## Log entry: mean nearest-neighbour distance, surface energy, band gap and ionisation energy of films with (100) faces

The numbers in this table are calculated, not measured: mean nearest-neighbour distance, surface energy, band gap and ionisation energy for 11 films with (100) faces, from PBE runs in VASP.

| crystal | crystal structure | film | mean nearest-neighbour distance (Å) | surface energy (J/m²) | band gap (eV) | ionisation energy (eV) |
|---|---|---|---|---|---|---|
| MgNb2O6(100) | P-42_1m | 7.1 Å | 1.89 | 0.8 | 2.90 | 7.777 |
| NaLaTi2O6(100) | I-42m | 10.9 Å | 1.99 | 0.8 | 2.46 | 6.275 |
| Al4GaAs5(100) | Imm2 | 8.1 Å | 2.46 | 0.7 | 1.19 | 5.280 |
| Al6Sb2AsP3(100) | C2 | 6.1 Å | 2.42 | 0.7 | 0.43 | 5.343 |
| LiBeP(100) | P4/nmm | 3.6 Å | 2.21 | 0.6 | 1.84 | 4.107 |
| Al2SbAs(100) | P-4m2 | 10.6 Å | 2.55 | 0.6 | 0.48 | 4.867 |
| LaLuS3(100) | P2_1/m | 20.6 Å | 2.71 | 0.6 | 2.00 | 5.579 |
| Al3As2N(100) | I-4m2 | 3.8 Å | 2.14 | 0.5 | 0.98 | 4.883 |
| Zn4BeSe5(100) | I-4m2 | 7.9 Å | 2.36 | 0.3 | 2.00 | 5.697 |
| MgTiO3(100) | C2/m | 12.7 Å | 1.87 | 0.2 | 3.37 | 7.569 |
| Zn5TeSe2S2(100) | I-4m2 | 4.0 Å | 2.36 | 0.2 | 1.78 | 5.192 |

Ionisation energy and band gap tend to go up together here: where the ionisation energy is higher, the band gap is mostly larger as well. Not every pair follows it. For Al6Sb2AsP3(100) the ionisation energy is 5.343 eV and for LiBeP(100) it is 4.107 eV, but the band gap of Al6Sb2AsP3(100) (0.43 eV) is smaller than that of LiBeP(100) (1.84 eV). MgTiO3(100) comes out with the largest band gap, 3.37 eV. The smallest band gap belongs to Al6Sb2AsP3(100), at 0.43 eV. Among the crystals, 3 contain oxygen. Their mean band gap is 2.91 eV, against 1.34 eV for the remaining ones.